# Calculated formation energy, band gap and mean nearest-neighbour distance of crystals of space group C2/c

PBEsol calculations in the unnamed code give the formation energy, band gap and mean nearest-neighbour distance of the 10 crystals of space group C2/c listed here. Mean atomic masses are taken from the formulas, not from the calculations.

| crystal | mean atomic mass (u) | formation energy (eV/atom) | band gap (eV) | mean nearest-neighbour distance (Å) |
|---|---|---|---|---|
| Ag2Au | 138 | -0.05 | 0.000 | 2.87 |
| CoNiRuGe6 | 73 | -0.18 | 0.000 | 2.44 |
| Pd4B3 | 65 | -0.11 | 0.000 | 2.14 |
| Sr2ScBiO6 | 53 | -2.52 | 1.933 | 2.18 |
| Mo2F5 | 41 | -1.74 | 0.437 | 2.05 |
| Fe4B3 | 37 | -0.39 | 0.000 | 1.95 |
| NaNbO3 | 33 | -2.51 | 3.737 | 2.00 |
| Sc2GeO5 | 30 | -2.95 | 4.227 | 1.87 |
| Na2Al3AgO6 | 28 | -2.33 | 2.071 | 2.04 |
| CaO2 | 24 | -2.06 | 3.101 | 1.78 |

The mean nearest-neighbour distance mostly rises with the mean atomic mass: a higher mean atomic mass tends to mean a larger mean nearest-neighbour distance. Fe4B3 and Na2Al3AgO6 run against this: Fe4B3 has the higher mean atomic mass (37 u against 28 u), yet its mean nearest-neighbour distance is smaller (1.95 Å against 2.04 Å). Of all entries, Ag2Au has the largest mean nearest-neighbour distance (2.87 Å) and CaO2 the smallest (1.78 Å). Measured band gaps are usually larger than those from PBEsol.